## Calculated maximum atomic spin moment, mean nearest-neighbour distance and surface energy of films that contain gadolinium

Here are 7 films that contain gadolinium with their maximum atomic spin moment, mean nearest-neighbour distance and surface energy. Every value was computed with PBE, and the runs were done in the unnamed code.

```
crystal         crystal structure    film  max. spin moment of an atom (μB)  mean nearest-neighbour distance (Å)  surface energy (J/m²)
GdScSi2(010)                 Amm2  12.5 Å                              7.03                                 2.65                  1.579
GdPdRuSi2(100)              I-4m2   8.2 Å                              6.95                                 2.52                  1.742
GdYSb2(11-20)                R-3m   4.4 Å                              6.94                                 2.98                  0.853
GdPd2P2(100)               I4/mmm   6.2 Å                              6.93                                 2.47                  1.155
GdCuAs2(100)               P4/nmm   7.9 Å                              6.91                                 2.57                  0.998
GdScO3(100)                  Pnma   5.8 Å                              6.76                                 2.05                  1.114
EuGdO2(11-20)                 R3m   7.7 Å                              6.68                                 2.22                  0.485
```

Crystals with a larger mean nearest-neighbour distance mostly have a larger maximum atomic spin moment as well, though the trend is not strict. Not every crystal fits, though. GdYSb2(11-20) has a mean nearest-neighbour distance of 2.98 Å against 2.65 Å for GdScSi2(010), but its maximum atomic spin moment, at 6.94 μB, is smaller than the 7.03 μB of GdScSi2(010). Among these crystals, GdScSi2(010) has the largest maximum atomic spin moment, at 7.03 μB, while EuGdO2(11-20) has the smallest maximum atomic spin moment, at 6.68 μB.